### Point defects in crystals that contain germanium: change in volume per atom and distance to the site's neighbours

This table holds change in volume per atom and distance to the site's neighbours for 9 point defects in crystals that contain germanium. The calculations used PBEsol as implemented in GPAW 26.7.0.

| crystal | crystal structure | defect | change in volume (%) | mean distance to neighbours (Å) |
|---|---|---|---|---|
| Ge3C | P-4m2 | 8.33% Ga | 0.0 | 2.13 |
| SiGe | Cm | 8.33% Bi | 3.1 | 2.67 |
| HfGe2 | Cmcm | 5% Bi | 2.5 | 2.87 |
| Si7Ge5 | P3m1 | 5% Al | 0.2 | 2.43 |
| Si4Ge3Sn2C3 | P3m1 | Ga-doped, cell of 36 atoms | -1.8 | 2.13 |
| SiGe7 | R3m | As-doped, cell of 32 atoms | 1.2 | 2.51 |
| Si2Ge | P3m1 | 6.25% Ga | 0.0 | 2.42 |
| GeSn | Pm | 6.25% P | -0.3 | 2.56 |
| Si11Ge3 | R3m | Ga-doped, cell of 42 atoms | 0.4 | 2.40 |

Across the table, the change in volume per atom ranges from -1.8 % for Ga-doped Si4Ge3Sn2C3 to 3.1 % for SiGe with 8.33% Bi. The change in volume per atom and the distance to the site's neighbours mostly go together: a larger change in volume per atom usually means a larger distance to the site's neighbours. Ga-doped Si11Ge3 and GeSn with 6.25% P break the trend. With 0.4 %, the change in volume per atom of Ga-doped Si11Ge3 is larger than the -0.3 % of GeSn with 6.25% P. The distance to the site's neighbours of Ga-doped Si11Ge3 is smaller, though: 2.40 Å against 2.56 Å.